The table below lists the effective hole mass, ionisation energy and effective electron mass of 6 sheets that contain magnesium. I calculate all values with r2SCAN+D3(BJ) in VASP.

```json
[
  {"crystal": "MgCdH4O4", "form": "2 layers", "hole mass (mₑ)": 1.121, "ionisation energy (eV)": 4.28, "electron mass (mₑ)": 0.47},
  {"crystal": "MgH2O2", "form": "single layer", "hole mass (mₑ)": 1.132, "ionisation energy (eV)": 4.73, "electron mass (mₑ)": 0.77},
  {"crystal": "MgZnI4", "form": "2 layers", "hole mass (mₑ)": 0.525, "ionisation energy (eV)": 6.53, "electron mass (mₑ)": 0.38},
  {"crystal": "MgI2", "form": "2 layers", "hole mass (mₑ)": 0.710, "ionisation energy (eV)": 6.71, "electron mass (mₑ)": 0.40},
  {"crystal": "MgCl2", "form": "4 layers", "hole mass (mₑ)": 7.158, "ionisation energy (eV)": 8.43, "electron mass (mₑ)": 0.36},
  {"crystal": "MgMn2O8", "form": "single layer", "hole mass (mₑ)": 2.050, "ionisation energy (eV)": 8.74, "electron mass (mₑ)": 5.15}
]
```

The effective electron mass is largest for MgMn2O8, at 5.15 mₑ, and smallest for MgCl2, at 0.36 mₑ. Here the effective hole mass and the effective electron mass seem unrelated, at least in any way the table makes clear. The mean effective electron mass is 2.13 mₑ among the crystals that contain oxygen (there are 3) and 0.38 mₑ among the others.